### Elastic constant C44 and estimated Vickers hardness: results for crystals that contain aluminium

Below are 9 crystals that contain aluminium with their elastic constant C44 and estimated Vickers hardness. We computed them with PET-MAD-S 1.6+D3(BJ), using UPET.

```
crystal     structure  C44 (GPa)  estimated Vickers hardness (GPa)
AlIn4As5          R3m      23.50                              4.06
AlSb         wurtzite      21.83                              4.07
AlGa3Sb3As        R3m      29.18                              4.92
AlGa3In3P7        R3m      34.88                              5.96
AlAs         wurtzite      31.72                              6.03
Al2PN             R3m      61.13                             10.25
Al3GaPN3       P6_3mc      84.19                             13.49
Al3GaIn2N6       P31m      77.55                             14.16
Al5AsN4           I-4     144.84                             15.20
```

A higher estimated Vickers hardness tends to go with a higher elastic constant C44. Not all crystals follow this. AlSb has a higher estimated Vickers hardness than AlIn4As5, 4.07 GPa against 4.06 GPa. Its elastic constant C44, 21.83 GPa, is still lower than the 23.50 GPa of AlIn4As5.